Here we look at 9 films with (001) faces that contain selenium. Their mean nearest-neighbour distance, work function and band gap were calculated in VASP with PBEsol, and the table below shows the results.

| crystal | crystal structure | film | mean nearest-neighbour distance (Å) | work function (eV) | band gap (eV) |
|---|---|---|---|---|---|
| ScPb2Se3(001) | – | 8 Å, Pb at the surface | 2.78 | 3.19 | 0.0 |
| NaNiSe2(001) | C2/c | 4.9 Å | 2.39 | 4.92 | 0.0 |
| Co2SbAsSe2(001) | P2_1 | 5.8 Å | 2.30 | 4.53 | 0.0 |
| PdSe2(001) | Pa-3 | 12.4 Å | 2.46 | 4.86 | 0.0 |
| PdSeS(001) | P2_1/c | 5.7 Å | 2.26 | 4.86 | 0.0 |
| MnZn2Se3(001) | – | 8 Å, Zn at the surface | 2.59 | 4.53 | 0.0 |
| TeSe(001) | P4/mmm | 9.4 Å | 2.79 | 4.38 | 0.0 |
| Ni3Se4(001) | C2/m | 15.8 Å | 2.33 | 5.20 | 0.0 |
| TiSe(001) | Pnma | 9.3 Å | 2.49 | 4.05 | 0.0 |

The mean nearest-neighbour distance ranges from 2.26 Å for PdSeS(001) up to 2.79 Å for TeSe(001). If you plot the mean nearest-neighbour distance against the work function, most points follow a falling trend, so a larger work function usually means a smaller mean nearest-neighbour distance. Not every pair follows the trend. Compare NaNiSe2(001) and Co2SbAsSe2(001): the work function is 4.92 eV for NaNiSe2(001) and 4.53 eV for Co2SbAsSe2(001), while the mean nearest-neighbour distance is 2.39 Å and 2.30 Å, so here the mean nearest-neighbour distance is larger for the crystal whose work function is larger. Likewise, the mean nearest-neighbour distance of Ni3Se4(001), 2.33 Å, is larger than that of PdSeS(001), 2.26 Å, even though the work function of Ni3Se4(001) is larger (5.20 eV versus 4.86 eV).